### Calculated minimum direct gap, mean nearest-neighbour distance and ionisation energy of single layers

The table lists the minimum direct gap, mean nearest-neighbour distance and ionisation energy of 9 single layers. All values were calculated with rSCAN in VASP 6.6.1.

| crystal | minimum direct gap (eV) | mean nearest-neighbour distance (Å) | ionisation energy (eV) |
|---|---|---|---|
| MoS2 | 1.8 | 2.4030 | 6.16 |
| SnI2 | 2.7 | 3.2063 | 6.20 |
| SnS2 | 2.2 | 2.5722 | 7.18 |
| AlSb | 1.9 | 2.5533 | 5.22 |
| PbI2 | 3.2 | 3.2584 | 6.74 |
| ZnCl2 | 5.4 | 2.4596 | 8.24 |
| PtO2 | 2.5 | 2.0336 | 7.39 |
| CuBr | 2.0 | 2.5013 | 5.47 |
| InSe | 2.0 | 2.6507 | 6.26 |

Sort the crystals by ionisation energy. The minimum direct gap then mostly grows as well. So a higher ionisation energy tends to mean a larger minimum direct gap. Not every pair follows the trend. Take SnS2 and SnI2, with an ionisation energy of 7.18 eV and 6.20 eV. The minimum direct gap values are 2.2 eV and 2.7 eV. So the minimum direct gap of SnS2 is smaller, against the trend. Of all the crystals, ZnCl2 has the highest ionisation energy. It is 8.24 eV. At the other end stands AlSb, with 5.22 eV.